### Table of minimum optical phonon frequency, mean nearest-neighbour distance and maximum zone-centre phonon frequency without LO shift for crystals of three elements

Using MACE-MPA-0 as implemented in MACE, the minimum optical phonon frequency, mean nearest-neighbour distance and maximum zone-centre phonon frequency without LO shift were computed for 18 crystals of three elements. The table summarizes these values. The mean atomic mass is not a result of the calculations. It follows directly from the chemical formula.

| crystal | min. optical phonon at Γ (cm⁻¹) | mean nearest-neighbour distance (Å) | max. phonon at Γ, no LO shift (cm⁻¹) | mean atomic mass (u) |
|---|---|---|---|---|
| BaMoSb2 (I4/mmm) | −125.67 | 3.014 | 164.68 | 119.2 |
| ZrHgN2 (R-3m) | −57.92 | 2.322 | 526.62 | 80.0 |
| Ni3Au3Sn2 (Amm2) | 16.03 | 2.709 | 168.11 | 125.6 |
| In5Sb2As3 (I-4m2) | 37.07 | 2.742 | 202.89 | 104.2 |
| AlIn5P6 (P-4m2) | 50.40 | 2.540 | 385.66 | 65.6 |
| Hf6GaPb (Pm-3) | 51.55 | 2.815 | 165.53 | 168.5 |
| Fe7NiPt8 (Cmmm) | 57.26 | 2.686 | 241.00 | 125.6 |
| Sr2ZnPd2 (C2/c) | 59.90 | 2.854 | 157.50 | 90.7 |
| Ga3InO6 (Cm) | 66.85 | 1.907 | 703.13 | 42.0 |
| HfW4C5 (P-6m2) | 69.12 | 2.197 | 666.11 | 97.4 |
| GeSn3C2 (Imm2) | 79.53 | 2.288 | 468.09 | 75.5 |
| SrPbO3 (P3m1) | 79.89 | 2.309 | 487.75 | 68.6 |
| In2Ni3Sb2 (Cm) | 82.94 | 2.600 | 216.08 | 92.7 |
| Co5NiSi3 (Amm2) | 85.25 | 2.277 | 445.95 | 48.6 |
| ScInN2 (Pmn2_1) | 93.69 | 2.127 | 588.65 | 46.9 |
| TaNb5N6 (C2/m) | 101.06 | 2.214 | 511.70 | 60.8 |
| Cr3FeO6 (R3) | 137.92 | 2.001 | 573.73 | 30.8 |
| HfTiC (R3m) | 156.82 | 2.176 | 465.98 | 79.5 |

Of all the entries, BaMoSb2 shows the lowest minimum optical phonon frequency and HfTiC the highest, with values of −125.67 cm⁻¹ and 156.82 cm⁻¹ respectively. A higher minimum optical phonon frequency usually goes together with a smaller mean nearest-neighbour distance in this table. The comparison of Sr2ZnPd2 with ZrHgN2 runs against this pattern. Although Sr2ZnPd2 has a higher minimum optical phonon frequency (59.90 cm⁻¹ versus −57.92 cm⁻¹), its mean nearest-neighbour distance of 2.854 Å is larger than that of ZrHgN2 (2.322 Å). Likewise, Co5NiSi3 has a higher minimum optical phonon frequency than Ga3InO6 (85.25 cm⁻¹ and 66.85 cm⁻¹, respectively), and yet its mean nearest-neighbour distance is larger, with 2.277 Å compared with 1.907 Å. By convention, the table gives imaginary phonon frequencies as negative values. When a structure has an imaginary frequency, it is not stable in that form.